The table gives band gap, effective electron mass and formation energy for 16 crystals of space group Cm that contain oxygen, calculated with PBEsol in VASP 6.6.1. The mean atomic mass comes from the formula, not from the calculations.

| crystal | band gap (eV) | electron mass (mₑ) | formation energy (eV/atom) | mean atomic mass (u) |
|---|---|---|---|---|
| MgZnCd2O4 | 0.4 | 0.111 | −1.5166 | 47 |
| Al3InCd2O8 | 1.2 | 0.266 | −2.1681 | 39 |
| ZnSiO3 | 1.0 | 0.303 | −2.0771 | 28 |
| YAlGa2O6 | 3.0 | 0.322 | −2.5970 | 35 |
| Al3InSn2O8 | 1.2 | 0.328 | −2.2100 | 40 |
| ZnAl4CdO8 | 2.0 | 0.345 | −2.4695 | 30 |
| HfIn2GeO7 | 2.5 | 0.365 | −2.1668 | 54 |
| ZrSi4Ge2SnO16 | 2.6 | 0.432 | −2.4023 | 30 |
| Zn2GeO3 | 1.3 | 0.456 | −1.2932 | 42 |
| Y2SiGeO7 | 4.5 | 0.474 | −3.0220 | 36 |
| Zr3Hf3S2N6O | 1.1 | 0.563 | −1.8868 | 65 |
| NbAl2SbO8 | 2.9 | 0.599 | −2.5221 | 33 |
| Li4Nb4S7O | 0.8 | 0.820 | −1.4747 | 40 |
| Sc2AlBiO6 | 1.8 | 1.060 | −2.7878 | 42 |
| Sc2InBiO6 | 2.4 | 1.456 | −2.4879 | 51 |
| Mg2MoSiO7 | 2.5 | 3.958 | −2.5840 | 26 |

The formation energy ranges from −3.0220 eV/atom for Y2SiGeO7 to −1.2932 eV/atom for Zn2GeO3. Crystals with a larger band gap mostly have a lower formation energy. ZrSi4Ge2SnO16 goes against this. Its band gap is larger than that of Sc2AlBiO6 (2.6 eV against 1.8 eV), yet its formation energy is higher (−2.4023 eV/atom against −2.7878 eV/atom). Mean formation energy: −1.8391 eV/atom for the 4 crystals that contain zinc, −2.3591 eV/atom for the rest. Band gaps calculated with PBEsol are usually smaller than measured ones. Not all of these crystals need be possible to make. Some of them exist only on paper, and calculations like these cannot tell which.